# Work function, surface energy and mean nearest-neighbour distance calculated for films that contain platinum

This table records the calculated work function, surface energy and mean nearest-neighbour distance for 9 films that contain platinum. All calculations were done with PBEsol in Quantum ESPRESSO 7.5.

```
crystal	crystal structure	film	work function (eV)	surface energy (J/m²)	mean nearest-neighbour distance (Å)
PtPb4(101)	P4/nbm	4.4 Å	3.9	0.5	2.7635
In2Pt3(0001)	P6_3/mmc	13.7 Å	4.9	1.2	2.7151
CrPtTe2(11-20)	P-3m1	8.4 Å	4.6	0.5	2.6744
Mn2PdPt(110)	Pmmm	4.4 Å	4.6	1.6	2.5858
Cu5Pt(010)	Cmmm	16.1 Å	4.7	1.9	2.5328
Al2NiCuPt(11-20)	P3m1	6.1 Å	4.7	1.7	2.4312
Pt2SiGe(010)	Pmc2_1	18.1 Å	4.7	2.0	2.4147
PdPtSi2(100)	Pmn2_1	5.3 Å	4.8	1.7	2.3815
NiPtSi2(010)	Pmc2_1	11.6 Å	4.8	2.3	2.3123
```

A mean surface energy of 2.0 J/m² was found for the 3 crystals that contain silicon, and one of 1.2 J/m² for all others. On the whole, the surface energy was lower where the mean nearest-neighbour distance was larger, although the tendency was not strict. The tendency did not hold for Cu5Pt(010) and PdPtSi2(100). Although the mean nearest-neighbour distance of Cu5Pt(010) was larger (2.5328 Å, compared with 2.3815 Å), its surface energy came out higher (1.9 J/m², compared with 1.7 J/m²).